The 7 crystals of three elements in the table below were treated with PBEsol in GPAW, and their calculated formation energy and Fermi velocity are listed.

```
crystal            formation energy (eV/atom)  mean Fermi velocity (×10⁵ m/s)
TiMoSi2 (R-3m)                          -0.18                             3.4
Y2GaAg (P4/mmm)                         -0.51                             3.5
Ca2AgGe (Amm2)                          -0.45                             3.8
GaCuTe2 (R3m)                           -0.20                             4.3
TaNbMo2 (Pmmm)                          -0.09                             6.9
Cu2PdSn (Heusler)                       -0.17                             9.7
LiIn2Ag (F-43m)                         -0.15                            11.0
```

Broadly speaking, the formation energy follows the Fermi velocity: where one is higher, the other is usually higher. Ca2AgGe and TiMoSi2 depart from this pattern: with 3.8 ×10⁵ m/s against 3.4 ×10⁵ m/s, Ca2AgGe has the higher Fermi velocity, yet its formation energy of -0.45 eV/atom is lower than the -0.18 eV/atom found for TiMoSi2.